The table lists the surface energy and minimum direct gap of 12 films that contain phosphorus, which we calculate with PBEsol in VASP.

```
crystal	crystal structure	film	surface energy (J/m²)	minimum direct gap (eV)
In4SbAsP2(010)	Cm	8.6 Å	0.51	1.01
In4As2PN(11-20)	R3m	6.1 Å	0.54	0.65
AlIn3As2P2(010)	Cm	4.1 Å	0.54	1.84
AlIn2Sb2P(010)	Imm2	11.0 Å	0.56	0.34
Al2In3As3P2(11-20)	R3m	4.1 Å	0.56	1.89
AlIn2P2N(11-20)	P3m1	3.8 Å	0.60	1.88
ZnIn4P4S(11-20)	R3m	8.2 Å	0.61	1.29
Ga5As4P(11-20)	R3m	7.9 Å	0.70	1.40
Ga2In3P5(100)	I-4m2	6.0 Å	0.78	0.84
Ga5InP6(010)	Cm	17.5 Å	0.84	1.35
GaP(110)	zinc blende	11.6 Å	0.88	1.64
ZnSiP2(110)	I-42d	9.5 Å	0.96	1.08
```

We find no clear link between surface energy and minimum direct gap here. AlIn2Sb2P(010) gives the smallest minimum direct gap we find in this table, 0.34 eV, while Al2In3As3P2(11-20) gives the largest minimum direct gap, 1.89 eV.